Crystals of space group P4/mmm: calculated volume per atom, formation energy and density of states near the Fermi level

For 17 crystals of space group P4/mmm, the volume per atom, formation energy and density of states near the Fermi level were calculated with CP2K at the LDA level. The results are given in the table. Unlike the other quantities, the mean atomic mass follows from the composition alone and was not obtained from the calculations.

| crystal | volume per atom (Å³) | formation energy (eV/atom) | mean atomic mass (u) | DOS within 0.2 eV of the Fermi level (states/eV per atom) |
|---|---|---|---|---|
| CuScO2 | 9.9 | −2.14 | 35 | 0.28 |
| HgSnF6 | 19.3 | −1.96 | 54 | 0.11 |
| ZnCdO2 | 11.7 | −1.09 | 52 | 0.08 |
| ZrTiC2 | 11.1 | −0.84 | 41 | 0.15 |
| TiVC2 | 9.1 | −0.73 | 31 | 0.40 |
| GaInS2 | 19.3 | −0.55 | 62 | 0.35 |
| CdSnS2 | 21.2 | −0.53 | 74 | 0.19 |
| Cd2SeS | 20.7 | −0.51 | 84 | 0.25 |
| Cd2Sn2TeSe3 | 24.9 | −0.36 | 103 | 0.19 |
| Al3Co | 13.4 | −0.28 | 35 | 0.43 |
| GaInTe2 | 26.6 | −0.26 | 110 | 0.43 |
| TiVSi2 | 14.6 | −0.25 | 39 | 0.72 |
| TiVGe2 | 15.5 | −0.24 | 61 | 0.80 |
| Mg6HgSn | 21.3 | −0.15 | 58 | 0.39 |
| Al5Mo3 | 14.5 | −0.14 | 53 | 0.66 |
| Mg6ZnSn | 20.8 | −0.04 | 41 | 0.39 |
| Al2SbP | 19.4 | −0.04 | 52 | 0.47 |

The extremes of the density of states near the Fermi level are given by TiVGe2 with 0.80 states/eV per atom at the upper end and by ZnCdO2 with 0.08 states/eV per atom at the lower end. Crystals with a higher formation energy tend to have a higher density of states near the Fermi level as well. Mg6ZnSn goes against this: its formation energy is higher than that of TiVSi2 (−0.04 eV/atom against −0.25 eV/atom), yet its density of states near the Fermi level is lower (0.39 states/eV per atom against 0.72 states/eV per atom). Slightly too small volumes, and hence slightly too high densities, are usually obtained with LDA.